### Crystals of space group R32, computed band gaps

Below are band gaps of 14 crystals of space group R32. The values come from LDA calculations run in FLEUR MaX-R8.1. Structures were relaxed beforehand with PBEsol. Unlike the other columns, mean atomic mass is fixed by the formula.

```
crystal    mean atomic mass (u)  band gap (eV)
BaHfAl2O6                  46.6          3.144
ScInO3                     41.6          2.820
Co5Pd                      66.8          0.000
Y2SnPbO6                   60.0          1.083
LaAl2BiO6                  49.8          2.687
MgSnO3                     38.2          2.255
Al3S2                      29.0          0.000
PtRh5B6                    64.5          0.000
Mg3S2                      27.4          0.000
BaAl2SnO6                  40.6          0.278
LaLuAl2O6                  46.4          4.829
Zr2CdHgS6                  68.8          0.718
AlGaO3                     28.9          4.035
Ni3S2                      48.0          0.000
```

The table gives no clear connection between band gap and mean atomic mass.